Young's modulus and Debye temperature of crystals that contain barium

The table lists the Young's modulus and Debye temperature of 13 crystals that contain barium. The values were calculated with SevenNet-l3i5 in SevenNet. Not every crystal listed here is known to be possible to make. Calculations of this kind cannot decide this, and some of the crystals exist only on paper.

| crystal | structure | Young's modulus (GPa) | elastic Debye temperature (K) |
|---|---|---|---|
| BaSrHfTiO6 | Pmmm | 239.72 | 524 |
| BaSnO3 | cubic perovskite | 222.51 | 488 |
| BaNbO3 | cubic perovskite | 201.00 | 474 |
| Ba3ZrNb2O9 | P4/mmm | 197.23 | 474 |
| BaHf2PbO6 | Pmm2 | 194.35 | 394 |
| Ba2ZrPbO6 | P4/mmm | 182.49 | 426 |
| Ba2SnPbO6 | P4/mmm | 178.02 | 411 |
| Ba2CaTa3O9 | P-3m1 | 176.29 | 399 |
| Ba2TiPbO6 | Amm2 | 142.30 | 387 |
| Ba4SO3 | Cmce | 55.07 | 228 |
| BaSr3Cl4F4 | I4mm | 51.48 | 266 |
| BaSrHgP2 | Cmc2_1 | 49.66 | 201 |
| BaCa5 | C2/m | 16.73 | 165 |

The Debye temperature ranges from 165 K for BaCa5 to 524 K for BaSrHfTiO6. Crystals with a higher Debye temperature mostly have a higher Young's modulus as well. Compare Ba2SnPbO6 and BaHf2PbO6. The Debye temperature is 411 K for Ba2SnPbO6 and 394 K for BaHf2PbO6. The Young's modulus is 178.02 GPa for Ba2SnPbO6 and 194.35 GPa for BaHf2PbO6. So Ba2SnPbO6 has the higher Debye temperature but the lower Young's modulus.